# Calculated band gap, volume per atom and density for crystals that contain nitrogen

The table below lists the band gap, volume per atom and density of 17 crystals that contain nitrogen, calculated with WC in GPAW. No calculation was needed for the mean atomic mass, which is obtained from the formula.

```
crystal    structure  band gap (eV)  mean atomic mass (u)  volume per atom (Å³)  density (g/cm³)
GaAlN2          R-3m          2.170                  31.2                 8.975              5.8
GaN        rock salt          0.414                  41.9                 9.576              7.3
Si3N4          I-43d          3.953                  20.0                 9.684              3.4
ScBN2            R3m          2.472                  20.9                 9.783              3.6
Ga5InN6         P2/m          0.000                  45.6                10.071              7.5
InBN2           P3m1          0.811                  38.4                10.368              6.2
Nb2CN          P-6m2          0.000                  53.0                10.939              8.0
ScN        NiAs type          0.000                  29.5                11.500              4.3
ScAlGa2N4       P3m1          2.442                  33.4                12.062              4.6
ZrInN2        P4/nmm          0.000                  58.5                12.225              7.9
ZrInN2        P4/mmm          0.000                  58.5                12.436              7.8
Y2AlInN4        Pmm2          1.339                  47.0                12.473              6.3
Hf3N4          Fd-3m          0.804                  84.5                13.113             10.7
NaCNO            R3m          4.534                  16.3                14.405              1.9
Ga3AsN2         Imm2          0.000                  52.0                14.849              5.8
NaSiNO           R3m          0.000                  20.3                16.286              2.1
NaGeNO           R3m          0.345                  31.4                17.659              3.0
```

At the top of the range for density is Hf3N4, with 10.7 g/cm³. At the bottom is NaCNO, with 1.9 g/cm³. On the whole, the density is higher where the mean atomic mass is higher. Compare Ga3AsN2 with GaN: Ga3AsN2 has the higher mean atomic mass (52.0 u against 41.9 u) but the lower density (5.8 g/cm³ against 7.3 g/cm³). Ga3AsN2 is less dense than GaN even though its atoms are heavier. The reason is its larger volume per atom, 14.849 Å³ against 9.576 Å³, since density is simply mean atomic mass divided by volume per atom. The density increases steadily along the series NaCNO 1.9 g/cm³, NaSiNO 2.1 g/cm³, NaGeNO 3.0 g/cm³, in which a single element is replaced by the next one down its group.